This entry gives the calculated volume per atom and density of states near the Fermi level for 13 crystals of space group I4/mmm, obtained with PW91 in SIESTA.

```
crystal,volume per atom (Å³),DOS within 0.2 eV of the Fermi level (states/eV per atom)
SrAl4,22.5,0.252
ScAg2,18.8,0.406
ScAu2,18.4,0.359
NbAl3,16.1,0.135
TiAl3,16.0,0.444
TaAl3,16.0,0.159
V2O5,15.6,0.309
VAl3,14.8,0.205
YAg2B2C,14.0,0.261
MoSi2,13.7,0.086
Li2YB2C,12.9,0.323
YPd2B2C,12.9,0.454
CoSi2,12.2,0.388
```

No crystal here exceeds SrAl4 in volume per atom (22.5 Å³), and none falls below CoSi2 (12.2 Å³). Knowing the volume per atom of a crystal here says little about its density of states near the Fermi level. The 3 crystals that contain boron have a mean volume per atom of 13.3 Å³, the others a mean of 16.4 Å³.